Longitudinal speed of sound, maximum zone-centre phonon frequency without LO shift and elastic constant C11 of crystals that contain arsenic

Calculations with PBE in CP2K 2026.2 gave the longitudinal speed of sound, maximum zone-centre phonon frequency without LO shift and elastic constant C11 of 18 crystals that contain arsenic. The table below shows the results.

| crystal | structure | longitudinal speed of sound (km/s) | max. phonon at Γ, no LO shift (cm⁻¹) | C11 (GPa) |
|---|---|---|---|---|
| B3SbAsP | P3m1 | 7.47 | 759.8 | 278.77 |
| Al3AsP2 | I-4m2 | 7.05 | 433.5 | 146.15 |
| WSiAs | P4/nmm | 5.23 | 433.3 | 228.70 |
| Al3As2P | P3m1 | 6.35 | 419.8 | 136.42 |
| Al2AsP | P-4m2 | 6.68 | 404.0 | 141.71 |
| Al2SbAs | P-4m2 | 5.14 | 350.3 | 108.64 |
| Al4Sb3As | R3m | 4.88 | 347.2 | 98.92 |
| GaAlAs2 | P3m1 | 5.19 | 345.8 | 121.44 |
| Ga2AsP | P3m1 | 5.28 | 336.5 | 133.06 |
| Ga4SbAs2P | I-42m | 4.74 | 329.4 | 95.79 |
| Al2AsP | R-3m | 6.46 | 322.6 | 155.97 |
| BaCa2AsP | P4mm | 3.75 | 311.4 | 54.63 |
| Nb3V3As2 | R32 | 6.16 | 281.8 | 292.44 |
| LiAsSe2 | R-3m | 4.20 | 267.8 | 101.86 |
| NbAs | I4_1md | 5.87 | 257.9 | 264.86 |
| TaAs | I4_1md | 4.99 | 251.0 | 283.68 |
| CaCd2As2 | P-3m1 | 3.98 | 180.0 | 97.27 |
| KSn2AsBr2 | P-6m2 | 3.17 | 155.2 | 38.37 |

The lowest elastic constant C11 is found for KSn2AsBr2, with 38.37 GPa. The highest is found for Nb3V3As2, with 292.44 GPa. The longitudinal speed of sound and the elastic constant C11 tend to rise together. A higher longitudinal speed of sound usually goes with a higher elastic constant C11. Al3As2P goes against this tendency when set beside TaAs. Its longitudinal speed of sound is higher (6.35 km/s against 4.99 km/s). Its elastic constant C11 is lower (136.42 GPa against 283.68 GPa). An additional exception involves Al3AsP2 and Nb3V3As2. Al3AsP2 has a higher longitudinal speed of sound, with 7.05 km/s against 6.16 km/s for Nb3V3As2. Its elastic constant C11 of 146.15 GPa is nevertheless lower than the 292.44 GPa of Nb3V3As2. With a longitudinal speed of sound of 5.23 km/s, WSiAs is close to Al2SbAs at 5.14 km/s. Yet the elastic constant C11 of WSiAs is 228.70 GPa, against 108.64 GPa for Al2SbAs.